**Calculated band gaps of crystals that contain tungsten**

Calculations with G0W0@PBEsol, performed in VASP, provide the band gaps of 16 crystals that contain tungsten, which are shown in the table. Before these calculations, the structures had been relaxed with PBE+D3(BJ). The mean atomic mass needs no calculation, since it is determined by the formula of each crystal.

| crystal | mean atomic mass (u) | band gap (eV) |
|---|---|---|
| WMo3S8 (P-6m2) | 60.68 | 1.268 |
| WMoS4 (P-6m2) | 68.01 | 1.288 |
| WMoS4 (Pm) | 68.01 | 1.203 |
| W3MoS8 (P-6m2) | 75.33 | 1.339 |
| WS2 (P6_3/mmc) | 82.65 | 1.342 |
| WMoSe2S2 (Cm) | 83.64 | 1.140 |
| WMoSe2S2 (P-6m2) | 83.64 | 1.039 |
| WMoSe3S (Cm) | 91.46 | 1.158 |
| WSeS (P6_3mc) | 98.29 | 1.130 |
| WSeS (P-6m2) | 98.29 | 1.180 |
| W2TeS3 (P3m1) | 98.58 | 0.936 |
| WMoSe4 (Pmma) | 99.28 | 1.069 |
| W2TeSe3 (P2_1/m) | 122.03 | 1.011 |
| W2TeSe3 (Pmn2_1) | 122.03 | 1.078 |
| WTeSe (P-6m2) | 130.14 | 0.971 |
| WMoTe4 (P-6m2) | 131.70 | 0.879 |

The values of band gap span the interval between WMoTe4, at 0.879 eV, and WS2, at 1.342 eV. In general, the mean atomic mass is lower where the band gap is larger, with some exceptions. Not every pair follows this rule. With 1.342 eV against 1.268 eV, WS2 has a larger band gap than WMo3S8, but its mean atomic mass is higher: 82.65 u compared with 60.68 u. Another case that runs against the tendency involves WSeS (P6_3mc) and WMoSe2S2 (P-6m2). The band gap is larger for WSeS (P6_3mc), at 1.130 eV, than for WMoSe2S2 (P-6m2), at 1.039 eV, whereas the mean atomic mass is higher for WSeS (P6_3mc) (98.29 u) than for WMoSe2S2 (P-6m2) (83.64 u). Averaged over the 5 crystals that contain tellurium, the band gap is 0.975 eV. For the remaining crystals the mean is 1.196 eV.